Crystals that contain strontium compared by band gap and volume per atom

Here we compare 21 crystals that contain strontium. We calculate their band gap and volume per atom with PBEsol, using the unnamed code. We expect the band gaps from PBEsol to come out smaller than measured band gaps.

```
crystal	structure	band gap (eV)	volume per atom (Å³)
SrRh2	cubic Laves	0.00	18.45
SrCd3O4	Pm-3m	0.00	13.83
SrF2	P-62m	6.82	14.31
SrMgC4	Cmmm	1.72	16.64
Sr2CaMgCu4P4	C2/m	0.00	18.20
Sr2LiReO6	P4/mmm	0.21	11.99
SrSnO3	cubic perovskite	1.37	13.37
SrAlGaSe4	P4/nbm	1.67	25.96
SrSn3	Cu3Au type	0.00	27.32
SrHfO3	P4/mbm	3.67	13.54
SrHfFe2O6	R32	0.00	10.56
SrZrO3	Amm2	3.45	14.16
Sr3VO4	Pm-3m	1.03	15.04
KSrZr2O6	P4/mmm	0.00	14.27
Sr3Cu2PbO6	Cm	0.00	14.35
CsSrGa4H4	P2/m	0.00	18.00
BaSrFeBiO6	F-43m	0.00	13.68
Sr3NbO4	Pm-3m	0.00	14.76
BaSrVSbO6	Pm	0.00	16.44
Sr2Mg3InAg2	I4mm	0.00	24.98
Sr2MnTeO6	I4/m	0.00	12.78
```

The volume per atom is largest for SrSn3 and smallest for SrHfFe2O6: 27.32 Å³ against 10.56 Å³. In this table, the volume per atom and the band gap show no clear relation. With a volume per atom of 14.16 Å³ for SrZrO3 and 14.27 Å³ for KSrZr2O6, the two are close. Their band gap is not: 3.45 eV and 0.00 eV.